### Films with (101) faces: electron affinity, surface energy and band gap

Calculated with HSE06 in VASP 6.6.1: electron affinity, surface energy and band gap for 9 films with (101) faces.

```
crystal	crystal structure	film	electron affinity (eV)	surface energy (J/m²)	band gap (eV)
SrB2C2(101)	I4/mcm	8.9 Å	2.9	1.262	1.09
SnO2(101)	rutile	8.0 Å	6.0	1.653	2.25
SrAlGaS4(101)	P4/nbm	9.2 Å	3.1	0.679	3.61
TiO2(101)	I4_1/amd	10.5 Å	4.4	0.564	4.15
GeO2(101)	P4_12_12	12.3 Å	4.6	0.869	5.12
ZrGeO4(101)	I4_1/a	13.3 Å	1.9	1.561	5.23
CaWO4(101)	I4_1/a	14.2 Å	1.4	0.568	5.91
SiO2(101)	rutile	9.0 Å	2.1	2.078	6.13
BeO(101)	P4_2/mnm	7.0 Å	1.3	1.716	7.09
```

The largest band gap belongs to BeO(101) (7.09 eV), the smallest band gap to SrB2C2(101) (1.09 eV). Band gap tends to be smaller where electron affinity is larger. One exception: the electron affinity of GeO2(101) is larger than that of SrB2C2(101), 4.6 eV against 2.9 eV, yet its band gap, 5.12 eV, is larger than 1.09 eV.